### Outward shift of the neighbours, maximum shift of a host atom and defect formation energy of point defects in crystals that contain tantalum

The table lists outward shift of the neighbours, maximum shift of a host atom and defect formation energy for 10 point defects in crystals that contain tantalum, all calculated with PBEsol in VASP.

```
crystal,crystal structure,defect,mean outward shift of neighbours (Å),max. shift of a host atom (Å),defect formation energy (eV)
TiTaO4,Cmmm,"Ti vacancy, cell of 23 atoms",0.165,0.221,3.7
TaFeSb,half-Heusler,"Fe vacancy, cell of 23 atoms",-0.058,0.099,3.5
Ta6SnPb,Pm-3,"Pb vacancy, cell of 31 atoms",-0.119,0.133,3.2
TaWMo2P4,Amm2,"Mo vacancy (site 1 of 2), cell of 23 atoms",-0.076,0.089,2.2
ScTaZnRe,F-43m,"Sc-on-Re antisite, cell of 32 atoms",0.099,0.136,1.8
HfTaNbN3,P2_1/m,"Nb vacancy, cell of 23 atoms",0.002,0.214,1.0
Ta2NbWC4,P3m1,"Nb-on-Ta antisite (site 1 of 2), cell of 32 atoms",0.009,0.009,0.0
Ta3Nb,Fm-3m,"Nb-on-Ta antisite (next to 4 Nb and 4 Ta), cell of 32 atoms",-0.011,0.019,0.0
TiTaRu2,P4/mmm,"Ti-on-Ta antisite, cell of 32 atoms",-0.015,0.044,-1.0
TaMoN2,P-3m1,"Ta-on-Mo antisite, cell of 36 atoms",-0.002,0.034,-1.2
```

Looking at the defect formation energy alone, the range runs from −1.2 eV for the Ta-on-Mo antisite in TaMoN2 to 3.7 eV for the Ti vacancy in TiTaO4. On the whole, the crystals with a larger maximum shift of a host atom are also those with a higher defect formation energy, with some exceptions. Against the trend, the defect formation energy of the Nb vacancy in HfTaNbN3 (1.0 eV) is lower than that of the Fe vacancy in TaFeSb (3.5 eV), even though the maximum shift of a host atom of the Nb vacancy in HfTaNbN3 is larger, 0.214 Å against 0.099 Å. For these energies, the defects are neutral and the pure elements serve as the source and sink of atoms.